Table of outward shift of the neighbours and maximum shift of a host atom for point defects in crystals that contain oxygen

This page lists the outward shift of the neighbours and maximum shift of a host atom of 12 point defects in crystals that contain oxygen. I calculated all values with PBE in the unnamed code.

| crystal | crystal structure | defect | mean outward shift of neighbours (Å) | max. shift of a host atom (Å) |
|---|---|---|---|---|
| HfTiGe2O8 | Immm | Hf-on-Ge antisite, cell of 36 atoms | 0.13 | 0.16 |
| ZrHf3O8 | P1 | O vacancy (site 2 of 8), cell of 23 atoms | 0.01 | 0.08 |
| HfO2 | Pca2_1 | O vacancy (4-fold site), cell of 23 atoms | -0.01 | 0.07 |
| AlGaIn2O6 | P-6m2 | O vacancy (next to 1 Al), cell of 29 atoms | 0.19 | 0.19 |
| ZnCdO2 | P-4m2 | Zn vacancy, cell of 31 atoms | 0.40 | 0.41 |
| La2CuO4 | Cmce | O vacancy (5-fold site), cell of 27 atoms | 0.08 | 1.17 |
| ZrHfO4 | Pmmn | Zr-on-Hf antisite, cell of 48 atoms | 0.01 | 0.01 |
| Ba3Ti2TaO9 | P4/mmm | Ta-on-Ti antisite, cell of 30 atoms | -0.01 | 0.07 |
| Ba2CaMoO6 | I4/m | O vacancy (6-fold site), cell of 29 atoms | 0.13 | 0.35 |
| HfGeO4 | Cmmm | Hf vacancy, cell of 23 atoms | 0.12 | 0.21 |
| AlGaGeO5 | Pc | Ge-on-Ga antisite (6-fold site), cell of 32 atoms | 0.03 | 0.06 |
| ZrTi2Pb3O9 | P4mm | Pb vacancy (site 3 of 3), cell of 29 atoms | 0.07 | 0.12 |

Where the maximum shift of a host atom is larger, the outward shift of the neighbours is usually larger too. The O vacancy in La2CuO4 does not fit the trend. Compared with the O vacancy in AlGaIn2O6, its maximum shift of a host atom is larger (1.17 Å against 0.19 Å), while its outward shift of the neighbours is smaller (0.08 Å against 0.19 Å).